Survey of substitution energy and maximum atomic spin moment across silicon-doped crystals

The table below gives the substitution energy and maximum atomic spin moment of 11 silicon-doped crystals, calculated with PBEsol in the unnamed plane-wave code.

<table>
<tr><th>crystal</th><th>crystal structure</th><th>defect</th><th>substitution energy (eV)</th><th>max. spin moment of an atom (μB)</th></tr>
<tr><td>MgScGaSnN4</td><td>Pm</td><td>Si-doped, +3.6% biaxial strain in the (100) plane, cell of 32 atoms</td><td>4.067</td><td>0.2</td></tr>
<tr><td>ZrZnN2</td><td>P3m1</td><td>Si-doped, cell of 36 atoms</td><td>3.979</td><td>0.2</td></tr>
<tr><td>AlBN2</td><td>Pmc2_1</td><td>Si-doped, cell of 64 atoms</td><td>1.550</td><td>0.1</td></tr>
<tr><td>Al2CuO4</td><td>spinel</td><td>Si-doped, cell of 28 atoms</td><td>-0.304</td><td>0.5</td></tr>
<tr><td>AlFeCo2</td><td>Heusler</td><td>Si-doped, cell of 32 atoms</td><td>-0.419</td><td>2.8</td></tr>
<tr><td>GaCo</td><td>CsCl type</td><td>Si-doped, cell of 32 atoms</td><td>-0.476</td><td>0.2</td></tr>
<tr><td>Fe6Ge2B</td><td>P-62m</td><td>Si-doped, cell of 27 atoms</td><td>-0.748</td><td>2.2</td></tr>
<tr><td>Fe2CoGe</td><td>F-43m</td><td>Si-doped, cell of 32 atoms</td><td>-0.870</td><td>2.7</td></tr>
<tr><td>FeNi3</td><td>Cu3Au type</td><td>Si-doped, cell of 32 atoms</td><td>-0.907</td><td>2.9</td></tr>
<tr><td>CaFeP2O7</td><td>P-1</td><td>Si-doped, cell of 44 atoms</td><td>-1.342</td><td>3.5</td></tr>
<tr><td>Mn3AlIr4</td><td>Im-3m</td><td>Si-doped, cell of 32 atoms</td><td>-1.479</td><td>3.5</td></tr>
</table>

In terms of substitution energy, Si-doped MgScGaSnN4 (4.067 eV) and Si-doped Mn3AlIr4 (-1.479 eV) mark the two ends of the range. On balance, a larger maximum atomic spin moment goes with a lower substitution energy in this set. One departure from the trend involves Si-doped MgScGaSnN4 and Si-doped AlBN2. The maximum atomic spin moment is 0.2 μB for Si-doped MgScGaSnN4 and 0.1 μB for Si-doped AlBN2, whereas the substitution energy is 4.067 eV and 1.550 eV respectively, so the substitution energy of Si-doped MgScGaSnN4 is higher despite its larger maximum atomic spin moment. The comparison of Si-doped Al2CuO4 with Si-doped GaCo gives a further counter-example. The maximum atomic spin moment of Si-doped Al2CuO4 is larger (0.5 μB versus 0.2 μB), yet its substitution energy is higher, at -0.304 eV as opposed to -0.476 eV. The 3 crystals that contain nitrogen have a mean substitution energy of 3.199 eV, against -0.818 eV for the rest. The defects are neutral, and their energies are for atoms exchanged with the pure elements.